Here is what I got for 8 crystals that contain tin. The table lists their mean nearest-neighbour distance, density and formation energy, all calculated with WC in SIESTA.

| crystal | structure | mean nearest-neighbour distance (Å) | density (g/cm³) | formation energy (eV/atom) |
|---|---|---|---|---|
| Ge2SnSe3 | Immm | 2.83 | 5.76 | −0.342 |
| La4Sn3 | I-43d | 3.23 | 6.62 | −0.785 |
| Sn3PbTe4 | Pm-3m | 3.18 | 6.93 | −0.334 |
| SnPb3Se2S2 | Pmm2 | 2.93 | 7.37 | −0.589 |
| SnPb3Se4 | Pmm2 | 3.01 | 7.69 | −0.576 |
| CuAgSn2 | Pnnm | 2.68 | 8.20 | 0.049 |
| NiCu4AgSn2 | R3m | 2.58 | 9.48 | 0.056 |
| Cu2AgAu3Sn2 | Pm | 2.76 | 12.68 | −0.033 |

- In general, the density goes down as the mean nearest-neighbour distance goes up. Where the mean nearest-neighbour distance is larger, the density tends to be lower.
- I'd point to Sn3PbTe4 and Ge2SnSe3 as one exception. The mean nearest-neighbour distance is 3.18 Å for Sn3PbTe4 and 2.83 Å for Ge2SnSe3, while the density is 6.93 g/cm³ for Sn3PbTe4 and 5.76 g/cm³ for Ge2SnSe3, so the density of Sn3PbTe4 is higher despite its larger mean nearest-neighbour distance.
- Of all the entries, Cu2AgAu3Sn2 comes out with the highest density (12.68 g/cm³), while the lowest density belongs to Ge2SnSe3 (5.76 g/cm³).
- The 3 crystals that contain copper have a mean density of 10.12 g/cm³, the others one of 6.87 g/cm³.